## Films that contain niobium and their work function and density of states near the Fermi level

The following table gives the work function and density of states near the Fermi level for 7 films that contain niobium. Every entry is the result of a PBEsol calculation performed with SIESTA 5.4.2. The crystal structures used here had previously been relaxed with LDA.

| crystal | crystal structure | film | work function (eV) | DOS within 0.2 eV of the Fermi level (states/eV per atom) |
|---|---|---|---|---|
| NbAlN2(11-20) | P-3m1 | 4.3 Å | 3.738 | 0.4 |
| TiNbO4(100) | Cmmm | 6.6 Å | 4.577 | 0.4 |
| NbSiC2(10-10) | P6_3mc | 5.5 Å | 3.551 | 0.5 |
| NbAlRu2(110) | P4/mmm | 8.7 Å | 4.422 | 0.5 |
| NbN(11-20) | WC type | 5.8 Å | 3.707 | 0.6 |
| Nb2W2Mo(100) | C2/m | 6.5 Å | 3.123 | 1.0 |
| Ta3Nb2(001) | C2/m | 15.4 Å | 3.378 | 1.1 |

A higher density of states near the Fermi level goes, in most cases, with a smaller work function. Consider NbAlRu2(110) and NbAlN2(11-20). The density of states near the Fermi level is 0.5 states/eV per atom for NbAlRu2(110) and 0.4 states/eV per atom for NbAlN2(11-20), so NbAlRu2(110) has the higher density of states near the Fermi level. Its work function, however, is larger: 4.422 eV, as against 3.738 eV.